**Computed elastic constant C33 and elastic constant C12, crystals of space group I4/mmm that contain palladium**

I ran MACE-MPA-0 calculations in MACE for 18 crystals of space group I4/mmm that contain palladium and collected their elastic constant C33 and elastic constant C12 in the table below. Unlike the other columns, the mean atomic mass follows directly from the formula.

```
crystal	C33 (GPa)	C12 (GPa)	mean atomic mass (u)
CuPd3	185	137	96
Hg4Pd5	136	71	148
Co3Pd2	243	66	78
Fe2Pd	183	52	73
AgHg4Pd4	119	70	148
Ag4Hg4Pd	87	61	149
MnCo5Pd2	236	75	70
AlPd8	174	88	98
Ba2PdPbO4	86	82	82
Ni2Pd	239	104	75
TaPd3	330	211	125
Ta8Pd	264	188	173
Pd8Mo	227	87	105
Fe2Pd3Pt2	199	91	117
V4Pd5	177	104	82
PrPd2Sb2	123	66	119
Nb3Pd4	262	197	101
FeNi2Pd	269	151	70
```

The elastic constant C33 ranges from 86 GPa for Ba2PdPbO4 to 330 GPa for TaPd3. As a rule in this table, a higher elastic constant C12 goes together with a higher elastic constant C33.

An exception is Ba2PdPbO4: its elastic constant C12 is higher than that of Fe2Pd (82 GPa against 52 GPa), yet its elastic constant C33 is lower (86 GPa against 183 GPa). Likewise, V4Pd5 does not follow the trend when set against Co3Pd2: with 104 GPa its elastic constant C12 is higher than the 66 GPa of Co3Pd2, and still its elastic constant C33 is lower (177 GPa vs. 243 GPa). Mean elastic constant C33: 114 GPa for the 3 crystals that contain mercury, 213 GPa for the others.